Crystals with the rock-salt structure and their computed maximum atomic spin moment, volume per atom and density

For 13 crystals with the rock-salt structure I ran PBE calculations in VASP 6.6.1. The table shows the resulting maximum atomic spin moment, volume per atom and density.

<table>
<tr><th>crystal</th><th>max. spin moment of an atom (μB)</th><th>volume per atom (Å³)</th><th>density (g/cm³)</th></tr>
<tr><td>CrP</td><td>2.779</td><td>14.6</td><td>4.70</td></tr>
<tr><td>VO</td><td>1.602</td><td>9.6</td><td>5.78</td></tr>
<tr><td>FeO</td><td>3.618</td><td>10.0</td><td>5.96</td></tr>
<tr><td>NiO</td><td>1.450</td><td>9.3</td><td>6.63</td></tr>
<tr><td>TbSe</td><td>5.485</td><td>25.2</td><td>7.84</td></tr>
<tr><td>ErSb</td><td>2.557</td><td>30.4</td><td>7.88</td></tr>
<tr><td>HoTe</td><td>3.350</td><td>30.8</td><td>7.90</td></tr>
<tr><td>NdN</td><td>2.828</td><td>16.6</td><td>7.93</td></tr>
<tr><td>HoAs</td><td>3.660</td><td>24.8</td><td>8.04</td></tr>
<tr><td>ErAs</td><td>2.633</td><td>24.8</td><td>8.12</td></tr>
<tr><td>NdO</td><td>3.210</td><td>16.0</td><td>8.34</td></tr>
<tr><td>GdBi</td><td>6.770</td><td>32.8</td><td>9.27</td></tr>
<tr><td>ErBi</td><td>2.519</td><td>32.6</td><td>9.58</td></tr>
</table>

As a rough trend, the entries with a higher density also have a larger volume per atom. It doesn't hold for every pair. For NdO I get a density of 8.34 g/cm³ and a volume per atom of 16.0 Å³, for ErSb a density of 7.88 g/cm³ and a volume per atom of 30.4 Å³, so NdO has the higher density but its volume per atom is smaller. I computed density as the mean atomic mass divided by the volume per atom. With u and Å³ as units, a factor of 1.6605 converts the result to g/cm³.